## Computed volume per atom and density of states near the Fermi level of selected crystals that contain iridium

The following table summarises volume per atom and density of states near the Fermi level for 12 crystals that contain iridium. The values were computed in Quantum ESPRESSO at the PBEsol level.

```
crystal   structure  volume per atom (Å³)  DOS within 0.2 eV of the Fermi level (states/eV per atom)
NiPtIrRu       Pmmm                  13.3                                                        1.6
NiIr2     CdI2 type                  13.0                                                        1.3
PtIr3          Pmmn                  14.3                                                        1.1
TiPd2Ir     Heusler                  14.8                                                        0.9
AlIr7         Fm-3m                  14.0                                                        0.8
CuIrWMo        Pmm2                  14.1                                                        0.7
Cu2Ir     CdI2 type                  12.5                                                        0.7
Ir7W          Fm-3m                  14.2                                                        0.6
TiIrSi2      P2_1/m                  13.9                                                        0.5
Al2Ir      I4_1/amd                  15.4                                                        0.4
CoIrSi2      Pmn2_1                  12.7                                                        0.4
IrWO5          Amm2                  13.0                                                        0.2
```

The largest volume per atom in the table is found for Al2Ir (15.4 Å³), the smallest for Cu2Ir (12.5 Å³). Within this set, the density of states near the Fermi level cannot be inferred from the volume per atom, as no clear relation between them is seen.